Transverse speed of sound, formation energy and volume per atom across crystals of four elements

This brief covers 9 crystals of four elements. Their transverse speed of sound, formation energy and volume per atom, as listed in the table, were calculated with SevenNet-0 in SevenNet 0.13.0. The values of mean atomic mass derive from the composition, not from the calculations.

| crystal | transverse speed of sound (km/s) | formation energy (eV/atom) | volume per atom (Å³) | mean atomic mass (u) |
|---|---|---|---|---|
| Ga2Cu2Se3S (I4/mmm) | 2.5 | -0.2141 | 18.2 | 66.9 |
| Li2ScInO4 (I-4m2) | 3.4 | -2.3746 | 10.9 | 29.7 |
| LiNi3Cu3Sn (Amm2) | 2.1 | -0.0595 | 12.5 | 61.5 |
| Hf2NbWC4 (C2/m) | 3.0 | -0.6397 | 11.7 | 85.2 |
| La2YAlO6 (R-3) | 2.8 | -3.3528 | 13.4 | 49.0 |
| ZnSnTeSe (R3m) | 1.6 | -0.4526 | 28.5 | 97.7 |
| Cs3Mg3BrCl8 (Cm) | 1.7 | -2.0036 | 29.3 | 55.7 |
| Lu3Si5N9O (Pbcm) | 4.0 | -1.6180 | 11.7 | 44.9 |
| MgZnCd4O6 (Cm) | 2.1 | -1.3777 | 15.3 | 52.9 |

- Among the crystals listed, Lu3Si5N9O has the highest transverse speed of sound (4.0 km/s) and ZnSnTeSe the lowest (1.6 km/s).
- In general, the transverse speed of sound is lower where the volume per atom is larger, although the trend is not strict.
- Ga2Cu2Se3S and LiNi3Cu3Sn run against this tendency. The volume per atom of Ga2Cu2Se3S is larger (18.2 Å³ against 12.5 Å³), yet its transverse speed of sound is higher (2.5 km/s against 2.1 km/s).